### Elastic constant C44 and maximum zone-centre phonon frequency without LO shift for crystals that contain iodine

Calculated values of elastic constant C44 and maximum zone-centre phonon frequency without LO shift follow for 8 crystals that contain iodine. Method: PET-OMAD-S. Program: UPET.

```
crystal           structure  C44 (GPa)  max. phonon at Γ, no LO shift (cm⁻¹)
BaIF                 P4/nmm      17.96                                234.23
KSr2AsI2              P-6m2      14.54                                190.69
Cs2GeI5Br              I4mm       6.44                                179.60
CsSr2AsI2             P-6m2      15.45                                175.61
Cs2AgBiI6            P4/mmm       6.20                                112.26
CsKIBr                 P4mm       3.82                                 90.35
RbPbI3     cubic perovskite       2.41                                 79.06
TlI               rock salt       1.83                                 52.38
```

The elastic constant C44 ranges from 1.83 GPa for TlI to 17.96 GPa for BaIF. Crystals with a higher elastic constant C44 mostly have a higher maximum zone-centre phonon frequency without LO shift as well. CsSr2AsI2 goes against this. Its elastic constant C44 is higher than that of KSr2AsI2 (15.45 GPa against 14.54 GPa), yet its maximum zone-centre phonon frequency without LO shift is lower (175.61 cm⁻¹ against 190.69 cm⁻¹).